# Work function and net spin moment per atom of films with (010) faces that contain cobalt

Using VASP 6.6.1 with PBEsol, I obtained work function and net spin moment per atom for 10 films with (010) faces that contain cobalt. These are listed in the table.

```
crystal          crystal structure                    film  work function (eV)  net moment per atom (μB)
Fe2Co2NiPt(010)               Amm2                   5.5 Å                 4.9                     1.775
Fe5CoNi2(010)                 Cmm2                   3.8 Å                 4.9                     2.075
Fe3Co(010)                    Cmmm                   7.9 Å                 5.0                     2.358
FeCo2NiB4(010)                   –  8 Å, Ni at the surface                 5.2                     0.124
Co2Ni3Si5(010)                   –  8 Å, Co at the surface                 5.0                     0.057
Co2CuAg(010)                    Cm                   6.5 Å                 4.5                     0.867
FeCo(010)                     Imma                   4.0 Å                 4.8                     2.267
Al3CoNiPt(010)                Amm2                   6.2 Å                 4.9                     0.000
Co2Ge(010)                    Pnma                   7.6 Å                 4.8                     0.598
CoNi2Pt2(010)                 Imm2                   5.4 Å                 5.2                     0.801
```

The work function and the net spin moment per atom do not appear to be related in any clear way here. Among the entries, 5 crystals contain iron. Their mean net spin moment per atom comes to 1.720 μB, while the remaining crystals give 0.465 μB.